### Calculated band gap, energy above the bulk and mean nearest-neighbour distance of sheets that contain lead

Calculated values of band gap, energy above the bulk and mean nearest-neighbour distance are reported here for 13 sheets that contain lead. All calculations used rVV10 as implemented in the unnamed plane-wave code.

| crystal | form | band gap (eV) | energy above the bulk (J/m²) | mean nearest-neighbour distance (Å) |
|---|---|---|---|---|
| PbSeO3 | 3 layers | 2.8 | 1.02 | 1.88 |
| Ti2PbBiO6 | 2 layers | 0.0 | 0.40 | 2.02 |
| Si6GeSn2PbC6 | single layer | 0.0 | 0.43 | 2.03 |
| ZnPbO2 | 2 layers | 0.7 | 0.53 | 2.12 |
| SiPbTeC | single layer | 0.5 | 0.26 | 2.16 |
| SnPb3O4 | 3 layers | 0.9 | 0.55 | 2.29 |
| SnPb5O6 | single layer | 2.2 | 0.47 | 2.30 |
| PbO | 3 layers | 1.6 | 0.46 | 2.36 |
| PbSnS2 | 2 layers | 0.8 | 0.58 | 2.67 |
| SnPbTeSe2 | single layer | 0.0 | 0.52 | 2.88 |
| PbAs2Te2Se2 | 2 layers | 0.4 | 0.43 | 2.91 |
| CdPbTe2 | 3 layers | 0.0 | 1.10 | 2.93 |
| PbBr2 | single layer | 2.7 | 0.23 | 3.08 |

In this table, energy above the bulk and band gap appear unrelated. The energy above the bulk ranges from 0.23 J/m² for PbBr2 to 1.10 J/m² for CdPbTe2.